For 17 crystals that contain barium, the table lists effective electron mass and density as calculated at the LDA level in VASP 6.6.1.

| crystal | structure | electron mass (mₑ) | density (g/cm³) |
|---|---|---|---|
| Ba2TiSnO6 | Pmm2 | 1.15 | 6.85 |
| Ba2SbPO6 | Fm-3m | 0.40 | 6.78 |
| Ba4Zr3PbO12 | Im-3m | 0.37 | 6.95 |
| Ba4I5Cl3 | Pm | 0.64 | 5.13 |
| BaSe2 | C2/c | 0.14 | 5.30 |
| BaSrHf2O6 | Amm2 | 0.45 | 8.23 |
| Ba3Sn2As4 | P2_1/c | 0.54 | 5.55 |
| BaSrHfSnO6 | P4/mmm | 0.36 | 7.59 |
| Ba3CaO8 | R-3 | 0.67 | 4.94 |
| BaO | NiAs type | 0.51 | 6.61 |
| Ba2InSbSe5 | Cmc2_1 | 0.19 | 5.85 |
| BaCaZr2O6 | Fm-3m | 0.48 | 5.42 |
| BaHf2PbO6 | Amm2 | 0.96 | 9.57 |
| BaSnO3 | cubic perovskite | 0.17 | 7.38 |
| BaZrSnPbO6 | Pmm2 | 0.47 | 7.76 |
| Ba4ZrPb3O12 | Im-3m | 0.24 | 8.02 |
| BaPbO3 | Imma | 0.52 | 8.45 |

I see no clear relation between density and effective electron mass in this table. With density values of 6.85 g/cm³ and 6.95 g/cm³, Ba2TiSnO6 and Ba4Zr3PbO12 are almost equal in this respect, yet their effective electron mass differs clearly: 1.15 mₑ against 0.37 mₑ. At the top end of effective electron mass is Ba2TiSnO6 with 1.15 mₑ. At the bottom end is BaSe2 with 0.14 mₑ.